# Computed defect formation energy, maximum atomic spin moment and outward shift of the neighbours of point defects in crystals that contain chlorine

This data set lists the defect formation energy, maximum atomic spin moment and outward shift of the neighbours of 7 point defects in crystals that contain chlorine, all calculated with rVV10 in the unnamed code.

| crystal | crystal structure | defect | defect formation energy (eV) | max. spin moment of an atom (μB) | mean outward shift of neighbours (Å) |
|---|---|---|---|---|---|
| PaCl5 | C2/c | Cl vacancy (site 1 of 3), cell of 35 atoms | 0.059 | 0.2 | 0.310 |
| MgCl2 | CdI2 type | Mg vacancy, +1% biaxial strain in the (0001) plane, cell of 71 atoms | 7.854 | 0.2 | -0.001 |
| ZrI2Cl2 | P2/c | I vacancy, cell of 29 atoms | 2.552 | 0.3 | 0.649 |
| Ag2ReCl6 | R-3 | Ag-on-Re antisite, cell of 36 atoms | 1.293 | 1.3 | 0.336 |
| MoCl3 | C2/m | Mo vacancy, cell of 31 atoms | -2.387 | 1.4 | 0.018 |
| CoCl2 | C2/m | Co vacancy, cell of 35 atoms | 1.300 | 2.5 | 0.105 |
| Mg2FeBr5Cl | P3m1 | Mg vacancy (next to 6 Br), cell of 35 atoms | 5.651 | 3.5 | 0.040 |

Of all crystals in the table, the Mg vacancy in MgCl2 has the highest defect formation energy (7.854 eV) and the Mo vacancy in MoCl3 the lowest (-2.387 eV). There is no clear connection between the outward shift of the neighbours and the defect formation energy among these crystals.